### Calculated density, electronic permittivity and formation energy for crystals of space group C2/m

Each row of the table is one of 8 crystals of space group C2/m. The columns hold density, electronic permittivity and formation energy, and these were computed in the unnamed plane-wave code with PBEsol.

<table>
<tr><th>crystal</th><th>density (g/cm³)</th><th>electronic relative permittivity</th><th>formation energy (eV/atom)</th></tr>
<tr><td>CaMgSe2</td><td>3.36</td><td>4.95</td><td>-1.530</td></tr>
<tr><td>ScZn2Al2InO8</td><td>5.17</td><td>4.09</td><td>-2.423</td></tr>
<tr><td>CaV2O6</td><td>2.98</td><td>3.87</td><td>-2.656</td></tr>
<tr><td>Ca3Nb2O8</td><td>3.86</td><td>3.74</td><td>-2.929</td></tr>
<tr><td>Y2ScCu3O6</td><td>4.97</td><td>5.40</td><td>-2.402</td></tr>
<tr><td>Ca5SeS4</td><td>2.95</td><td>5.34</td><td>-2.186</td></tr>
<tr><td>MgV2O6</td><td>3.11</td><td>4.10</td><td>-2.497</td></tr>
<tr><td>Mg2GeSnO6</td><td>5.55</td><td>4.15</td><td>-2.053</td></tr>
</table>

Compare the columns for electronic permittivity and formation energy. Where the electronic permittivity is higher, the formation energy is mostly higher too. Not every pair fits. Compare Y2ScCu3O6 (electronic permittivity 5.40, formation energy -2.402 eV/atom) with CaMgSe2 (electronic permittivity 4.95, formation energy -1.530 eV/atom). The electronic permittivity is higher for Y2ScCu3O6, and yet the formation energy is lower. The electronic permittivity is highest for Y2ScCu3O6 (5.40) and lowest for Ca3Nb2O8 (3.74).